### Change in volume per atom, distance to the site's neighbours and gap between filled and empty levels of calcium-doped crystals

Here are 10 calcium-doped crystals, and for each one we've got the change in volume per atom, distance to the site's neighbours and gap between filled and empty levels, computed with r2SCAN using the unnamed plane-wave code.

```
crystal     crystal structure                      defect  change in volume (%)  mean distance to neighbours (Å)  gap between filled and empty levels (eV)
SrCl2                fluorite  Ca-doped, cell of 48 atoms                  -0.7                           2.9502                                      5.87
MgO2                     Pa-3  Ca-doped, cell of 48 atoms                   2.3                           2.2795                                      4.59
ZnS                    P6_3mc  Ca-doped, cell of 32 atoms                   3.1                           2.6012                                      2.65
Sr2NiTeO6                I4/m  Ca-doped, cell of 50 atoms                  -0.6                           2.6312                                      1.83
Cs2SeBr6                Fm-3m  Ca-doped, cell of 36 atoms                  -1.5                           3.6845                                      0.00
ScTlS2               P6_3/mmc  Ca-doped, cell of 32 atoms                  -0.6                           2.9720                                      0.00
Na2PS3                   C2/m  Ca-doped, cell of 36 atoms                   1.0                           2.8488                                      0.00
Ga2O3                    C2/m  Ca-doped, cell of 30 atoms                   4.2                           2.1370                                      0.00
Cu2ZnSnSe4                I-4  Ca-doped, cell of 40 atoms                   3.4                           2.7903                                      0.00
GaP               zinc blende  Ca-doped, cell of 32 atoms                   3.1                           2.6858                                      0.00
```

Ca-doped Ga2O3 has the largest change in volume per atom here, 4.2 %. At the other end is Ca-doped Cs2SeBr6, with -1.5 %. Distance to the site's neighbours and change in volume per atom mostly pull in opposite directions in this table.

One exception is Ca-doped Cu2ZnSnSe4 against Ca-doped MgO2: Ca-doped Cu2ZnSnSe4 has the larger distance to the site's neighbours (2.7903 Å versus 2.2795 Å), but its change in volume per atom is larger, 3.4 % versus 2.3 %. If you only looked at distance to the site's neighbours, you'd call Ca-doped ZnS (2.6012 Å) and Ca-doped Sr2NiTeO6 (2.6312 Å) alike. Their change in volume per atom of 3.1 % and -0.6 % says otherwise.